**Bulk modulus, shear modulus, density and Poisson's ratio of crystals that contain phosphorus**

Here I have collected bulk modulus, shear modulus, density and Poisson's ratio for 8 crystals that contain phosphorus. All values were calculated with PET-OMat-S+D3(BJ), using UPET.

| crystal | bulk modulus (GPa) | shear modulus (GPa) | density (g/cm³) | Poisson's ratio |
|---|---|---|---|---|
| Al5AsP4 (I-4) | 85 | 45 | 2.67 | 0.274 |
| Ga5InP6 (P3m1) | 77 | 43 | 4.26 | 0.266 |
| Al2InAsP2 (Imm2) | 75 | 38 | 3.74 | 0.282 |
| GaP (R-3m) | 74 | 48 | 4.11 | 0.234 |
| Mg2SiPbP4 (I-4) | 65 | 28 | 3.66 | 0.310 |
| AlIn2As2P (I-4m2) | 63 | 30 | 4.75 | 0.296 |
| Ga4Sb2AsP (I-42m) | 60 | 36 | 5.21 | 0.250 |
| CdP2 (I4_122) | 48 | 24 | 4.40 | 0.284 |

Broadly, a higher Poisson's ratio comes with a lower shear modulus in this table, although the pattern is not strict. Al5AsP4 and Ga4Sb2AsP go against this tendency. Al5AsP4 has the higher Poisson's ratio (0.274 against 0.250), yet its shear modulus is higher (45 GPa against 36 GPa).

Although Al2InAsP2 and CdP2 share nearly the same Poisson's ratio (0.282, 0.284), they differ clearly in shear modulus (38 GPa, 24 GPa). The shear modulus is highest for GaP, with 48 GPa, and lowest for CdP2, with 24 GPa. Taking the 3 crystals that contain gallium separately, their mean shear modulus comes to 42 GPa, while the others average 33 GPa.